# Point defects in crystals that contain lithium: maximum atomic spin moment and maximum gap near the Fermi level

For 7 point defects in crystals that contain lithium, maximum atomic spin moment and maximum gap near the Fermi level were calculated with PW91 using SIESTA. The results are given below. Structures used here come from an earlier relaxation with PBEsol.

```
crystal    crystal structure                                      defect  max. spin moment of an atom (μB)  max. gap near the Fermi level (eV)
LiSiBO4                  I-4          B-on-Si antisite, cell of 35 atoms                               0.2                                 6.4
LiH2BrO                 Cmcm                  Se-doped, cell of 40 atoms                               0.7                                 3.6
LiF                 wurtzite                   S-doped, cell of 36 atoms                               0.8                                 4.8
LiAgCl2                 R-3m                Cl vacancy, cell of 27 atoms                               0.2                                 2.3
Li2TaSbO6                 R3  Li vacancy (site 1 of 2), cell of 39 atoms                               0.1                                 2.9
Li2TaNbO6                 R3  Li vacancy (site 2 of 2), cell of 39 atoms                               0.1                                 4.1
LiC                     Immm                   B-doped, cell of 32 atoms                               0.5                                 1.7
```

No clear relation between maximum atomic spin moment and maximum gap near the Fermi level is seen in this table. The largest maximum gap near the Fermi level in the table belongs to the B-on-Si antisite in LiSiBO4 (6.4 eV), the smallest to B-doped LiC (1.7 eV).